Calculated densities of states near the Fermi level of crystals of three elements

For 9 crystals of three elements I calculated the densities of states near the Fermi level with MS2, using GPAW 26.7.0, and the following table sets out the results. For the structures I relied on a prior relaxation with PBE, a separate method from the one behind these numbers. The mean atomic mass is taken from the formula, so it is not a calculated result like the rest of the table.

| crystal | structure | DOS within 0.2 eV of the Fermi level (states/eV per atom) | mean atomic mass (u) |
|---|---|---|---|
| HfVW | Imma | 1.187 | 137.8 |
| Al3GaAu2 | Pmmm | 0.386 | 90.8 |
| HfMoS5 | Pm | 0.366 | 62.1 |
| LiInSe | P4/mmm | 0.352 | 66.9 |
| ZrMoS5 | Pm | 0.331 | 49.6 |
| NiPdGe2 | Pmn2_1 | 0.316 | 77.6 |
| SrNbO3 | cubic perovskite | 0.247 | 45.7 |
| NaAlGe | P4/nmm | 0.130 | 40.9 |
| GeSnC2 | R3m | 0.047 | 53.8 |

I find the highest density of states near the Fermi level for HfVW, at 1.187 states/eV per atom, and the lowest for GeSnC2, at 0.047 states/eV per atom. Broadly, I see density of states near the Fermi level and mean atomic mass rising and falling together here, in the sense that a higher density of states near the Fermi level tends to come with a higher mean atomic mass.

I would point to HfMoS5 and NiPdGe2 as a case that goes against this. Although HfMoS5 has the higher density of states near the Fermi level (0.366 states/eV per atom, compared with 0.316 states/eV per atom), its mean atomic mass (62.1 u) is lower than that of NiPdGe2 (77.6 u). Likewise, SrNbO3 has a higher density of states near the Fermi level than GeSnC2, at 0.247 states/eV per atom compared with 0.047 states/eV per atom, while its mean atomic mass, 45.7 u, is lower than that of GeSnC2, which is 53.8 u.